Crystals of space group I4/mmm: c-axis Drude plasma energy, basal-plane phonon-limited resistivity at 300 K and basal-plane product of resistivity and mean free path

Calculations with PBEsol in the unnamed plane-wave code supplied the c-axis Drude plasma energy, basal-plane phonon-limited resistivity at 300 K and basal-plane product of resistivity and mean free path shown for the 11 crystals of space group I4/mmm in this table.

| crystal | c-axis Drude plasma energy (eV) | basal-plane phonon-limited resistivity at 300 K (μΩ cm) | basal-plane product of resistivity and mean free path (×10⁻¹⁶ Ω m²) |
|---|---|---|---|
| Nb2Mo | 7.1 | 7.7 | 5.45 |
| In | 10.6 | 7.4 | 7.31 |
| InAu2 | 7.9 | 7.8 | 8.64 |
| Au2Sn | 6.0 | 10.3 | 10.23 |
| ZrNi2Si2 | 6.3 | 15.5 | 11.46 |
| HfNi2Si2 | 6.6 | 15.3 | 11.80 |
| AlCuPt2 | 8.3 | 5.2 | 13.83 |
| TaNi2Si2 | 4.6 | 30.2 | 14.60 |
| NbNi2Si2 | 4.3 | 34.1 | 16.18 |
| Al4CuMo | 4.6 | 10.9 | 28.27 |
| Al4CuW | 4.8 | 10.2 | 28.54 |

The basal-plane phonon-limited resistivity at 300 K ranges from 5.2 μΩ cm for AlCuPt2 to 34.1 μΩ cm for NbNi2Si2. There is a broad tendency for the basal-plane phonon-limited resistivity at 300 K to move opposite to the c-axis Drude plasma energy, so that a higher c-axis Drude plasma energy mostly comes with a lower basal-plane phonon-limited resistivity at 300 K. Among the crystals that break the pattern are HfNi2Si2 and Al4CuW, where a higher c-axis Drude plasma energy for HfNi2Si2 (6.6 eV against 4.8 eV) goes with a higher basal-plane phonon-limited resistivity at 300 K (15.3 μΩ cm against 10.2 μΩ cm). Taking only the 4 crystals that contain silicon, the basal-plane phonon-limited resistivity at 300 K averages 23.8 μΩ cm, whereas the others average 8.5 μΩ cm.